I ran PBE+D3(BJ) calculations in VASP for 8 point defects in crystals that contain selenium. The table gives their distance to the site's neighbours, change in volume per atom and substitution energy.

| crystal | crystal structure | defect | mean distance to neighbours (Å) | change in volume (%) | substitution energy (eV) |
|---|---|---|---|---|---|
| WSnSe2S2 | P3m1 | V-doped, cell of 24 atoms | 2.48 | −1.366 | −0.5 |
| ZrHf3Te3Se5 | Pm | P-doped, cell of 24 atoms | 2.55 | −1.220 | 1.5 |
| W3MoSe8 | Pmm2 | Cl-doped, cell of 24 atoms | 2.50 | −1.219 | 1.0 |
| Bi2Sb2Te3Se3 | R3m | Sn-doped, cell of 30 atoms | 2.93 | −0.990 | 0.1 |
| GeSnSe3S | P3m1 | Ta-doped, −1.6% biaxial strain in the (0001) plane, cell of 24 atoms | 2.53 | −0.455 | −1.3 |
| Al4SeS3 | P3m1 | P-doped, cell of 32 atoms | 2.29 | −0.375 | 1.9 |
| NbWTe2Se2 | P3m1 | P-doped, cell of 24 atoms | 2.42 | −0.198 | 1.1 |
| HfSeS | P3m1 | Te-doped, cell of 36 atoms | 2.87 | 2.140 | 1.4 |

In this set, the distance to the site's neighbours doesn't follow the substitution energy in any clear direction.

All defects here are neutral, and the energies assume atoms are exchanged with the pure elements.